### Point defects in crystals that contain oxygen: maximum atomic spin moment and substitution energy

Below are PBEsol results for 15 point defects in crystals that contain oxygen. The calculations were run in SIESTA and give the maximum atomic spin moment and substitution energy of each crystal.

| crystal | crystal structure | defect | max. spin moment of an atom (μB) | substitution energy (eV) |
|---|---|---|---|---|
| ZrHfGe2O8 | I-4 | Ga-doped, cell of 24 atoms | 0.104 | 1.235 |
| TaNbO5 | P2/m | H-doped, cell of 28 atoms | 0.243 | 4.655 |
| Y2TaNbO8 | C2 | P-doped, cell of 24 atoms | 0.589 | 7.535 |
| Na3SbO3 | I-43m | N-doped, cell of 28 atoms | 0.458 | 4.622 |
| NaNO2 | Imm2 | W-doped, cell of 32 atoms | 0.128 | 2.481 |
| AlGaAg2O4 | P-3m1 | Zn-doped, cell of 32 atoms | 0.086 | 5.035 |
| Sr3ZrTi2O9 | P-3m1 | Bi-doped, cell of 45 atoms | 0.178 | 9.071 |
| Ba2ZnMoO6 | Fm-3m | N-doped, cell of 40 atoms | 0.242 | 4.702 |
| ZnO | wurtzite | Rh-doped, cell of 36 atoms | 2.166 | 4.399 |
| ScIn2Cu3O6 | C2/m | N-doped, cell of 36 atoms | 0.170 | 3.836 |
| Cr2CoO4 | spinel | Mg-doped, cell of 28 atoms | 2.816 | -4.549 |
| Li3AsO4 | Pmn2_1 | N-doped, cell of 32 atoms | 0.791 | 4.941 |
| CdAs2O6 | P-31m | Mo-doped, cell of 27 atoms | 0.606 | -2.465 |
| Si3GeO8 | P-4 | B-doped, cell of 24 atoms | 0.195 | 3.504 |
| LiCo2O4 | Imma | Cu-doped, cell of 28 atoms | 2.442 | 2.290 |

Knowing the maximum atomic spin moment of a crystal in this table does not help predict its substitution energy. The maximum atomic spin moment of Mg-doped Cr2CoO4 is the largest in this set, at 2.816 μB. At the other end, Zn-doped AlGaAg2O4 has a maximum atomic spin moment of 0.086 μB. Only neutral defects are included. Their energies assume that atoms are exchanged with the pure elements.